Here is what I got for 7 crystals of space group R-3m. The table lists their Fermi velocity and c-axis Drude plasma energy, all calculated with PBE in VASP.

```
crystal,mean Fermi velocity (×10⁵ m/s),c-axis Drude plasma energy (eV)
Co2NiIr,2.70,5.091
ZrMoSi2,3.24,2.431
TiCo,3.58,3.159
TaNbP2,6.15,7.699
NbAlC2,6.73,4.508
In2Ag,10.84,8.536
In,11.72,10.277
```

The Fermi velocity and the c-axis Drude plasma energy follow each other fairly well: a higher Fermi velocity mostly means a higher c-axis Drude plasma energy, with some exceptions. It doesn't hold for every pair. For TiCo I get a Fermi velocity of 3.58 ×10⁵ m/s and a c-axis Drude plasma energy of 3.159 eV, for Co2NiIr a Fermi velocity of 2.70 ×10⁵ m/s and a c-axis Drude plasma energy of 5.091 eV, so TiCo has the higher Fermi velocity but its c-axis Drude plasma energy is lower. Of all the entries, In comes out with the highest c-axis Drude plasma energy (10.277 eV), while the lowest c-axis Drude plasma energy belongs to ZrMoSi2 (2.431 eV).